### Point defects in crystals that contain oxygen: maximum gap near the Fermi level and substitution energy

For 13 point defects in crystals that contain oxygen I calculated the maximum gap near the Fermi level and substitution energy with PBE, using VASP, and collected the results in the table below.

| crystal | crystal structure | defect | max. gap near the Fermi level (eV) | substitution energy (eV) |
|---|---|---|---|---|
| AlGaCu2O4 | P-3m1 | Hg-doped, cell of 32 atoms | 0.5 | 1.9 |
| TaNO | P2_1/c | Ge-doped, cell of 24 atoms | 0.5 | 7.2 |
| NiWO4 | P2/c | Cr-doped, cell of 24 atoms | 0.6 | −2.3 |
| MgZnO2 | P3m1 | Cu-doped, cell of 32 atoms | 0.9 | 2.5 |
| TaNbO5 | P2/m | N-doped, cell of 28 atoms | 0.9 | 4.6 |
| AlGaAg2O4 | P-3m1 | Sc-doped, cell of 32 atoms | 1.0 | −1.0 |
| SrSnO3 | cubic perovskite | Bi-doped, cell of 40 atoms | 1.3 | 2.9 |
| LaCuSO | P4/nmm | Sb-doped, cell of 32 atoms | 1.4 | 2.2 |
| SrTiO3 | cubic perovskite | Ba-doped, cell of 40 atoms | 1.8 | 0.4 |
| SiGe3N4O2 | P1 | Se-doped, cell of 30 atoms | 2.1 | 3.4 |
| SrCaTi2O6 | I-42m | Na-doped, cell of 40 atoms | 2.2 | 4.4 |
| BaSb2O6 | P-31m | Sr-doped, cell of 54 atoms | 2.8 | 0.1 |
| KCaCO3F | P-6m2 | Rb-doped, cell of 28 atoms | 4.4 | 0.1 |

For these crystals, knowing the substitution energy doesn't tell you much about the maximum gap near the Fermi level.

Note on conventions: neutral defects only, and energies relative to the pure elements as the source or sink of atoms.